The distance to the site's neighbours and change in volume per atom shown here for 19 arsenic-doped crystals were obtained by calculation, with PBE+D3(BJ) as the method and GPAW 26.7.0 as the program.

```
crystal	crystal structure	defect	mean distance to neighbours (Å)	change in volume (%)
SnS2	P6_3mc	As-doped, cell of 24 atoms	2.7417	0.1
ZrHfSeS3	P3m1	As-doped, cell of 24 atoms	2.6888	-1.2
ZrTiSe2S2	P-3m1	As-doped, cell of 24 atoms	2.6877	-1.3
Hf5Se2S8	P-3m1	As-doped, cell of 45 atoms	2.6792	-1.0
ZrHfSe2S2	P3m1	As-doped, cell of 24 atoms	2.6675	-0.9
TiPtSnSe6	P3m1	As-doped, cell of 36 atoms	2.6625	-1.1
Hf3TiSe8	P2/m	As-doped, cell of 24 atoms	2.6514	-1.1
GaInTeSe	R3m	As-doped, −2.4% biaxial strain in the (0001) plane, cell of 28 atoms	2.5966	-2.3
GeSeS	P3m1	As-doped, cell of 27 atoms	2.5854	-0.3
TiSnS4	P-3m1	As-doped, −1.2% biaxial strain in the (0001) plane, cell of 24 atoms	2.5790	-1.9
W2TeS3	P3m1	As-doped, cell of 24 atoms	2.5501	-0.1
WMo2Se6	Cm	As-doped, cell of 27 atoms	2.5465	-1.3
WSe2	P6_3/mmc	As-doped, cell of 24 atoms	2.5287	-0.9
MoTeSe	P6_3mc	As-doped, cell of 24 atoms	2.5259	-1.2
GaAlP2	R3m	As-doped, +4.5% biaxial strain in the (0001) plane, cell of 28 atoms	2.4881	0.4
GaIn3Se3S	P3m1	As-doped, cell of 32 atoms	2.4621	-0.7
Al4TeSeS2	P3m1	As-doped, +1.5% biaxial strain in the (0001) plane, cell of 32 atoms	2.4293	-1.4
GaSe	P-6m2	As-doped, −0.75% biaxial strain in the (0001) plane, cell of 32 atoms	2.4124	-2.0
GaS	P6_3/mmc	As-doped, cell of 32 atoms	2.3982	0.2
```

Between the distance to the site's neighbours and the change in volume per atom there is no clear relation in this table. As-doped GaInTeSe and As-doped GeSeS have nearly the same distance to the site's neighbours, 2.5966 Å and 2.5854 Å, yet their changes in volume per atom differ clearly: -2.3 % against -0.3 %.